This table gives the Fermi velocity and degree of spin polarisation near the Fermi level of 9 crystals that contain vanadium, as obtained from LDA calculations carried out in GPAW 26.7.0. We did not relax the structures again. They had already been relaxed with PBEsol.

| crystal | structure | mean Fermi velocity (×10⁵ m/s) | degree of spin polarisation (%) |
|---|---|---|---|
| HfV | WC type | 2.23 | 31 |
| VPtSi | half-Heusler | 1.75 | 86 |
| VNi2Sn | Heusler | 2.08 | 44 |
| NaVS2 | R3m | 0.93 | 87 |
| ScVZn2 | P4/mmm | 1.86 | 7 |
| KVSe2 | R3m | 0.92 | 100 |
| V2MnCo | P4/mmm | 2.22 | 12 |
| VNiSi | half-Heusler | 1.46 | 71 |
| KVTeO | Pmm2 | 3.54 | 58 |

Among the crystals in the table, KVSe2 has the highest degree of spin polarisation near the Fermi level (100 %) and ScVZn2 has the lowest degree of spin polarisation near the Fermi level (7 %). Looking down the table, one sees that the degree of spin polarisation near the Fermi level mostly runs opposite to the Fermi velocity: crystals with a higher Fermi velocity usually have a lower degree of spin polarisation near the Fermi level. KVTeO is an exception to this trend: its Fermi velocity is higher than that of ScVZn2 (3.54 ×10⁵ m/s against 1.86 ×10⁵ m/s), yet its degree of spin polarisation near the Fermi level is higher (58 % against 7 %).